Calculated density of states near the Fermi level and work function of films that contain nickel

Listed are 12 films that contain nickel together with their density of states near the Fermi level and work function. The numbers come from calculations with vdW-DF-cx, run in SIESTA. Structures were relaxed with PBE first, and the properties were then calculated on those fixed structures with a different method.

<table>
<tr><th>crystal</th><th>crystal structure</th><th>film</th><th>DOS within 0.2 eV of the Fermi level (states/eV per atom)</th><th>work function (eV)</th></tr>
<tr><td>LaNiC2(010)</td><td>Amm2</td><td>9.1 Å</td><td>0.471</td><td>3.12</td></tr>
<tr><td>InNi2Bi(100)</td><td>Pmn2_1</td><td>4.1 Å</td><td>0.821</td><td>3.93</td></tr>
<tr><td>NiPt(11-20)</td><td>WC type</td><td>8.2 Å</td><td>1.696</td><td>5.00</td></tr>
<tr><td>NiSi(001)</td><td>P2_13</td><td>6.8 Å</td><td>0.391</td><td>4.62</td></tr>
<tr><td>FeNi(11-20)</td><td>WC type</td><td>8.8 Å</td><td>1.027</td><td>4.03</td></tr>
<tr><td>Ni2SiGe(110)</td><td>Pmm2</td><td>9.1 Å</td><td>0.283</td><td>4.60</td></tr>
<tr><td>Al2NiRu(110)</td><td>P4/mmm</td><td>6.4 Å</td><td>0.516</td><td>4.69</td></tr>
<tr><td>CoNiPt(010)</td><td>Imm2</td><td>9.1 Å</td><td>1.339</td><td>4.83</td></tr>
<tr><td>TiNiSi2(100)</td><td>Pmn2_1</td><td>5.7 Å</td><td>0.746</td><td>4.35</td></tr>
<tr><td>NiPd(100)</td><td>Pmmn</td><td>9.4 Å</td><td>1.828</td><td>4.44</td></tr>
<tr><td>Co2NiSi6(100)</td><td>Immm</td><td>3.8 Å</td><td>0.543</td><td>4.61</td></tr>
<tr><td>Ni2Pd(11-20)</td><td>P-3m1</td><td>4.0 Å</td><td>1.834</td><td>4.36</td></tr>
</table>

The largest work function in the table belongs to NiPt(11-20), at 5.00 eV. At the other end, LaNiC2(010) has the smallest work function, at 3.12 eV. If you sort the entries by work function, the density of states near the Fermi level does not follow any clear pattern. The work function barely separates TiNiSi2(100) from Ni2Pd(11-20), 4.35 eV against 4.36 eV, while the density of states near the Fermi level does: 0.746 states/eV per atom for TiNiSi2(100) and 1.834 states/eV per atom for Ni2Pd(11-20).